**Crystals of space group P2 and their band gap and volume per atom**

Here we look at 8 crystals of space group P2. For each one, PBEsol calculations in the unnamed plane-wave code gave the band gap and volume per atom shown in the table.

```
crystal      band gap (eV)  volume per atom (Å³)
Ge5Sn3Sb4            0.000                23.776
Ge7SnSb4             0.000                22.336
InSn2                0.000                26.691
CrMoBi4              0.000                25.288
Hf2TiSiO8            2.685                11.836
ZrTi3O8              2.792                10.665
MgTa2SiO8            3.362                10.130
TiSi3Sn2O12          3.394                15.102
```

There is a clear tendency in the table. Crystals whose band gap is larger usually have a volume per atom that is smaller. Not every pair follows this. For TiSi3Sn2O12 and ZrTi3O8 the band gap is 3.394 eV and 2.792 eV, and the volume per atom is 15.102 Å³ and 10.665 Å³, so TiSi3Sn2O12 has the larger band gap but the larger volume per atom. Mean band gap: 3.058 eV for the 4 crystals that contain oxygen, 0.000 eV for all others.

Band gaps calculated with PBEsol are usually smaller than measured ones.